Below are Fermi velocity and density of states near the Fermi level of 19 crystals of two elements. They come from vdW-DF calculations run in SIESTA. These calculations start from structures already relaxed with PBEsol.

```
crystal             mean Fermi velocity (×10⁵ m/s)  DOS within 0.2 eV of the Fermi level (states/eV per atom)
VN (rock salt)                               4.351                                                      0.848
TiN (rock salt)                              7.104                                                      0.415
Fe3Pd (Cu3Au type)                           2.923                                                      1.066
FeNi (P4/mmm)                                4.713                                                      0.602
WAs2 (I4/mmm)                                5.482                                                      0.655
Ni3Pd (R-3m)                                 2.583                                                      1.581
CoPd (P4/mmm)                                3.280                                                      1.229
ZrN (rock salt)                             10.342                                                      0.327
CoRu (CsCl type)                             3.164                                                      1.719
Fe3Ni (Cu3Au type)                           2.555                                                      1.346
CuAu (NiAs type)                             7.064                                                      0.247
CoRu (R-3m)                                  4.136                                                      1.379
VPt2 (Immm)                                  4.688                                                      0.684
AuPd (NiAs type)                             3.388                                                      1.015
ZnAu (NiAs type)                            11.373                                                      0.237
FeNi3 (R-3m)                                 2.788                                                      1.161
CoPd (Pmma)                                  2.678                                                      1.101
Co2Pd (Immm)                                 2.825                                                      1.107
CoNi2 (CdI2 type)                            3.117                                                      1.173
```

Crystals with a higher Fermi velocity mostly have a lower density of states near the Fermi level. The tendency does not hold for CoRu (R-3m) and CoPd (Pmma). CoRu (R-3m) has a higher Fermi velocity (4.136 ×10⁵ m/s vs. 2.678 ×10⁵ m/s). Its density of states near the Fermi level is nonetheless higher (1.379 states/eV per atom vs. 1.101 states/eV per atom). A further exception is CoRu (CsCl type) compared with FeNi3. The Fermi velocity of CoRu (CsCl type) is higher: 3.164 ×10⁵ m/s versus 2.788 ×10⁵ m/s. Its density of states near the Fermi level is still higher: 1.719 states/eV per atom versus 1.161 states/eV per atom. For the 3 crystals that contain gold, the mean density of states near the Fermi level is 0.500 states/eV per atom. For the rest it is 1.025 states/eV per atom.